The density of states near the Fermi level, volume per atom and formation energy given here for 10 crystals of space group P4/nmm were calculated, with PBE+D3(BJ) as the method and VASP as the code.

| crystal | DOS within 0.2 eV of the Fermi level (states/eV per atom) | volume per atom (Å³) | formation energy (eV/atom) |
|---|---|---|---|
| Sb2S | 0.515 | 23.477 | 0.04 |
| LiMgSb | 0.175 | 20.467 | -0.54 |
| PbSO | 0.759 | 17.373 | -0.31 |
| MgAlSi | 0.357 | 17.334 | -0.04 |
| CoSe | 1.145 | 16.897 | -0.25 |
| LiAlSi | 0.165 | 16.843 | -0.16 |
| NiSe | 1.056 | 16.672 | -0.22 |
| SnSO | 0.437 | 15.630 | -0.76 |
| GeSO | 0.537 | 13.521 | -0.42 |
| MoSO | 0.575 | 13.456 | -0.90 |

Of all entries, CoSe has the highest density of states near the Fermi level (1.145 states/eV per atom), while LiAlSi has the lowest (0.165 states/eV per atom). We see no clear connection between the density of states near the Fermi level and the volume per atom among these crystals. The series GeSO 0.537 states/eV per atom, SnSO 0.437 states/eV per atom, PbSO 0.759 states/eV per atom replaces one element by the next member of its group, and the density of states near the Fermi level goes up and down along the way.